### Elastic constant C11, elastic constant C33 and mean nearest-neighbour distance of crystals that contain cobalt

For 7 crystals that contain cobalt we calculated the elastic constant C11, elastic constant C33 and mean nearest-neighbour distance with MEAM in LAMMPS 22 Jul 2025, and the table collects those values.

```
crystal,C11 (GPa),C33 (GPa),mean nearest-neighbour distance (Å)
MnFe2Co9 (P4/mmm),270.98,270.2,2.51
MnFeCo3Ni3 (P-4m2),263.26,269.3,2.50
MnFe2Co2Ni7 (P-4m2),271.07,273.7,2.50
Mn2FeCo9 (P4/mmm),264.82,264.4,2.50
FeCo4Ni3 (P-4m2),280.52,279.6,2.50
Mn2Fe3Co3 (R-3m),331.89,391.3,2.47
Co2Cu (I4/mcm),143.90,267.2,2.37
```

So elastic constant C11 and elastic constant C33 tend to rise together, and a higher elastic constant C11 generally means a higher elastic constant C33. If you compare Mn2FeCo9 with MnFeCo3Ni3, it goes against the trend. Mn2FeCo9 has the higher elastic constant C11 (264.82 GPa against 263.26 GPa), and still its elastic constant C33 (264.4 GPa) is lower than that of MnFeCo3Ni3 (269.3 GPa). The elastic constant C33 spans from 264.4 GPa for Mn2FeCo9 up to 391.3 GPa for Mn2Fe3Co3.